**Crystals with the Heusler structure and their minimum optical phonon frequency, mean nearest-neighbour distance and maximum zone-centre phonon frequency without LO shift**

What follows is a table of 8 crystals with the Heusler structure with their minimum optical phonon frequency, mean nearest-neighbour distance and maximum zone-centre phonon frequency without LO shift. None of the values is measured. All were calculated at the r2SCAN level using GPAW 26.7.0.

```
crystal  min. optical phonon at Γ (cm⁻¹)  mean nearest-neighbour distance (Å)  max. phonon at Γ, no LO shift (cm⁻¹)
Cs2IBr                             52.69                               3.8845                                 69.96
Li2CdPd                            88.77                               2.6909                                400.10
CuAu2Sn                            76.10                               2.8513                                118.73
LiIn2Pt                           110.20                               2.8339                                305.57
LiIn2Rh                           137.31                               2.8031                                332.99
Cs2BrCl                            59.47                               3.6708                                 96.82
YInAu2                             68.09                               3.0100                                149.08
Al2CoIr                           212.45                               2.5355                                362.40
```

The mean nearest-neighbour distance spans from 2.5355 Å for Al2CoIr up to 3.8845 Å for Cs2IBr. On the whole, crystals with a larger mean nearest-neighbour distance have a lower maximum zone-centre phonon frequency without LO shift, though there are exceptions. Li2CdPd does not fit this tendency: its mean nearest-neighbour distance is larger than that of Al2CoIr (2.6909 Å against 2.5355 Å), yet its maximum zone-centre phonon frequency without LO shift is higher (400.10 cm⁻¹ against 362.40 cm⁻¹). CuAu2Sn and LiIn2Rh have nearly the same mean nearest-neighbour distance, 2.8513 Å and 2.8031 Å, yet their maximum zone-centre phonon frequencies without LO shift differ clearly: 118.73 cm⁻¹ against 332.99 cm⁻¹.